### Table of distance to the site's neighbours, substitution energy and density of states near the Fermi level for niobium-doped crystals

This table contains 8 niobium-doped crystals. Their distance to the site's neighbours, substitution energy and density of states near the Fermi level were computed with PBEsol in the unnamed plane-wave code.

```
crystal    crystal structure                      defect  mean distance to neighbours (Å)  substitution energy (eV)  DOS within 0.4 eV of the Fermi level (states/eV per atom)
Ti3In3Ir2              P-62m  Nb-doped, cell of 24 atoms                           2.9026                      0.81                                                      0.549
Ti2CuAg                 P4mm  Nb-doped, cell of 32 atoms                           2.8895                      0.46                                                      0.614
TiCr2            cubic Laves  Nb-doped, cell of 24 atoms                           2.8559                      0.05                                                      0.653
TaAl4Ir5              P4/mmm  Nb-doped, cell of 40 atoms                           2.8525                      0.05                                                      0.213
TaW                     P2/m  Nb-doped, cell of 32 atoms                           2.7653                      0.04                                                      0.725
V3Si                   Pm-3n  Nb-doped, cell of 32 atoms                           2.7546                      0.38                                                      1.217
Ir                       fcc  Nb-doped, cell of 36 atoms                           2.7158                     -2.04                                                      0.908
V5Mo                   P-3m1  Nb-doped, cell of 36 atoms                           2.6308                      0.28                                                      1.367
```

As a rule, crystals whose distance to the site's neighbours is larger have a lower density of states near the Fermi level. An exception is formed by Nb-doped Ti2CuAg and Nb-doped TaAl4Ir5: Nb-doped Ti2CuAg has the larger distance to the site's neighbours (2.8895 Å against 2.8525 Å), yet its density of states near the Fermi level is higher (0.614 states/eV per atom against 0.213 states/eV per atom). Defect energies are stated for neutral defects, with atoms exchanged with the pure elements.